### Table of maximum shift of a host atom, maximum gap near the Fermi level and outward shift of the neighbours for point defects in crystals that contain lithium

GPAW 26.7.0 calculations with PBE gave the maximum shift of a host atom, maximum gap near the Fermi level and outward shift of the neighbours of the 7 point defects in crystals that contain lithium tabulated below.

| crystal | crystal structure | defect | max. shift of a host atom (Å) | max. gap near the Fermi level (eV) | mean outward shift of neighbours (Å) |
|---|---|---|---|---|---|
| LiMgH3 | R3c | Li-on-Mg antisite, cell of 70 atoms | 0.1 | 3.91 | 0.01 |
| LiGaAsI | R3m | I-on-Li antisite, cell of 28 atoms | 1.0 | 0.62 | 0.33 |
| Li2Se | antifluorite | Se vacancy, cell of 47 atoms | 0.0 | 1.57 | −0.03 |
| LiCrAsBr | P3m1 | As vacancy, cell of 35 atoms | 0.3 | 0.44 | 0.22 |
| LiH | rock salt | H vacancy, cell of 53 atoms | 0.0 | 1.77 | 0.05 |
| LiHS | Pcca | H vacancy (site 2 of 2), cell of 47 atoms | 0.2 | 3.22 | 0.17 |
| LiP5 | Pna2_1 | P vacancy (site 5 of 5), cell of 23 atoms | 0.4 | 0.27 | 0.06 |

The 3 crystals that contain hydrogen have a mean maximum shift of a host atom of 0.1 Å, the others one of 0.4 Å. Where the outward shift of the neighbours is larger, the maximum shift of a host atom is mostly larger as well. The As vacancy in LiCrAsBr and the P vacancy in LiP5 run against the tendency. The As vacancy in LiCrAsBr has the larger outward shift of the neighbours, 0.22 Å against 0.06 Å, yet the smaller maximum shift of a host atom, 0.3 Å against 0.4 Å.